Computed band gap, surface energy and mean nearest-neighbour distance of films that contain zinc

The band gap, surface energy and mean nearest-neighbour distance of 13 films that contain zinc were calculated with PBEsol in GPAW 26.7.0 and are gathered in the table that follows.

```json
[
  {"crystal": "Zn3CdS4(010)", "crystal structure": "Amm2", "film": "9.3 Å", "band gap (eV)": 0.0, "surface energy (J/m²)": 1.4, "mean nearest-neighbour distance (Å)": 2.2441},
  {"crystal": "ZnAlGa(0001)", "crystal structure": "R-3m", "film": "6.9 Å", "band gap (eV)": 0.0, "surface energy (J/m²)": 0.7, "mean nearest-neighbour distance (Å)": 2.5414},
  {"crystal": "ZnAl2(001)", "crystal structure": "Immm", "film": "4.2 Å", "band gap (eV)": 0.0, "surface energy (J/m²)": 1.1, "mean nearest-neighbour distance (Å)": 2.7763},
  {"crystal": "ZnCu(10-10)", "crystal structure": "R-3m", "film": "6.0 Å", "band gap (eV)": 0.0, "surface energy (J/m²)": 1.3, "mean nearest-neighbour distance (Å)": 2.4914},
  {"crystal": "Zn2C(001)", "crystal structure": "P4_2/mnm", "film": "8.2 Å", "band gap (eV)": 0.0, "surface energy (J/m²)": 1.5, "mean nearest-neighbour distance (Å)": 1.9517},
  {"crystal": "K4ZnAsP(11-20)", "crystal structure": "R3m", "film": "5.6 Å", "band gap (eV)": 0.6, "surface energy (J/m²)": 0.3, "mean nearest-neighbour distance (Å)": 2.7418},
  {"crystal": "ZnSe(10-10)", "crystal structure": "wurtzite", "film": "10.3 Å", "band gap (eV)": 1.7, "surface energy (J/m²)": 0.4, "mean nearest-neighbour distance (Å)": 2.3898},
  {"crystal": "Zn2CdHgS4(010)", "crystal structure": "Cm", "film": "7.9 Å", "band gap (eV)": 1.8, "surface energy (J/m²)": 0.3, "mean nearest-neighbour distance (Å)": 2.3283},
  {"crystal": "Zn2SeS(010)", "crystal structure": "Cm", "film": "9.7 Å", "band gap (eV)": 2.2, "surface energy (J/m²)": 0.4, "mean nearest-neighbour distance (Å)": 2.3167},
  {"crystal": "ZnS(10-10)", "crystal structure": "wurtzite", "film": "13.1 Å", "band gap (eV)": 2.2, "surface energy (J/m²)": 0.5, "mean nearest-neighbour distance (Å)": 2.2780},
  {"crystal": "Zn5Te4Se(100)", "crystal structure": "Imm2", "film": "4.2 Å", "band gap (eV)": 2.4, "surface energy (J/m²)": 0.3, "mean nearest-neighbour distance (Å)": 2.4837},
  {"crystal": "ZnSiO3(11-20)", "crystal structure": "R3m", "film": "11.0 Å", "band gap (eV)": 2.6, "surface energy (J/m²)": 0.0, "mean nearest-neighbour distance (Å)": 1.7584},
  {"crystal": "MgZnTe2(11-20)", "crystal structure": "R3m", "film": "4.4 Å", "band gap (eV)": 2.6, "surface energy (J/m²)": 0.3, "mean nearest-neighbour distance (Å)": 2.5993}
]
```

Sorting the table by surface energy shows the band gap changing in the opposite direction in most cases, if not in all. Among the crystals that break the pattern are ZnS(10-10) and K4ZnAsP(11-20), where a higher surface energy for ZnS(10-10) (0.5 J/m² against 0.3 J/m²) goes with a larger band gap (2.2 eV against 0.6 eV). Of the crystals in the table, Zn2C(001) has the highest surface energy, at 1.5 J/m², and ZnSiO3(11-20) has the lowest, at 0.0 J/m².